**Computed refractive index, elastic constant C11 and Young's modulus of selected crystals of space group P-6m2**

The refractive index, elastic constant C11 and Young's modulus of 12 crystals of space group P-6m2 are given in the table below. None of these values is measured: each was calculated with PBEsol in the unnamed plane-wave code.

| crystal | long-wavelength refractive index | C11 (GPa) | Young's modulus (GPa) |
|---|---|---|---|
| WN2 | 3.694 | 616.17 | 595 |
| Sc2AlGaO6 | 2.074 | 316.52 | 245 |
| AlGaIn2O6 | 2.071 | 288.57 | 218 |
| LuSc2AlO6 | 2.100 | 268.48 | 176 |
| ScGaIn2O6 | 2.162 | 267.93 | 179 |
| LuGaIn2O6 | 2.184 | 245.88 | 151 |
| YGaIn2O6 | 2.177 | 228.01 | 130 |
| La2HS2F | 2.599 | 183.30 | 131 |
| La2HSeSF | 2.666 | 172.57 | 127 |
| La2HSe2F | 2.725 | 162.84 | 123 |
| LaScO3 | 2.001 | 157.19 | 101 |
| LaLuO3 | 1.935 | 144.67 | 105 |

Knowing the refractive index of a crystal in this table does not say much about its Young's modulus. The mean refractive index is 2.088 for the 8 crystals that contain oxygen and 2.921 for all the others. Of the crystals in the table, WN2 has the highest refractive index (3.694) and LaLuO3 has the lowest refractive index (1.935).